## Calculated change in volume per atom, distance to the site's neighbours and density of states near the Fermi level of point defects in crystals that contain silver

The table lists the change in volume per atom, distance to the site's neighbours and density of states near the Fermi level of 9 point defects in crystals that contain silver, calculated with LDA in GPAW 26.7.0.

```json
[
  {"crystal": "Mn2AlAg", "crystal structure": "P4/mmm", "defect": "25% Cu", "change in volume (%)": 0.296, "mean distance to neighbours (Å)": 2.66, "DOS within 0.4 eV of the Fermi level (states/eV per atom)": 0.78},
  {"crystal": "Li2AgSn", "crystal structure": "Heusler", "defect": "Cd-doped, cell of 32 atoms", "change in volume (%)": -0.330, "mean distance to neighbours (Å)": 2.73, "DOS within 0.4 eV of the Fermi level (states/eV per atom)": 0.25},
  {"crystal": "AgPt", "crystal structure": "R-3m", "defect": "25% Li", "change in volume (%)": -2.848, "mean distance to neighbours (Å)": 2.75, "DOS within 0.4 eV of the Fermi level (states/eV per atom)": 0.41},
  {"crystal": "AgPt3", "crystal structure": "Cu3Au type", "defect": "16.7% Ga", "change in volume (%)": -0.543, "mean distance to neighbours (Å)": 2.76, "DOS within 0.4 eV of the Fermi level (states/eV per atom)": 0.54},
  {"crystal": "AlAg", "crystal structure": "WC type", "defect": "12.5% Si, −0.8% biaxial strain in the (0001) plane", "change in volume (%)": -0.152, "mean distance to neighbours (Å)": 2.81, "DOS within 0.4 eV of the Fermi level (states/eV per atom)": 0.27},
  {"crystal": "AgAu2Sn", "crystal structure": "P-6m2", "defect": "Bi-doped, cell of 32 atoms", "change in volume (%)": 0.584, "mean distance to neighbours (Å)": 2.86, "DOS within 0.4 eV of the Fermi level (states/eV per atom)": 0.44},
  {"crystal": "AgAuPd4Sn4", "crystal structure": "Pm", "defect": "12.5% Sb", "change in volume (%)": 0.442, "mean distance to neighbours (Å)": 2.87, "DOS within 0.4 eV of the Fermi level (states/eV per atom)": 0.31},
  {"crystal": "Zr3Ag3Sn2", "crystal structure": "P4mm", "defect": "25% Al", "change in volume (%)": -1.773, "mean distance to neighbours (Å)": 2.93, "DOS within 0.4 eV of the Fermi level (states/eV per atom)": 0.49},
  {"crystal": "Ag3Sn", "crystal structure": "P-6m2", "defect": "11.1% Bi", "change in volume (%)": 1.289, "mean distance to neighbours (Å)": 3.04, "DOS within 0.4 eV of the Fermi level (states/eV per atom)": 0.33}
]
```

In this set, the change in volume per atom did not follow the density of states near the Fermi level in any recognisable pattern. Of all entries, the density of states near the Fermi level was highest for Mn2AlAg with 25% Cu (0.78 states/eV per atom) and lowest for Cd-doped Li2AgSn (0.25 states/eV per atom).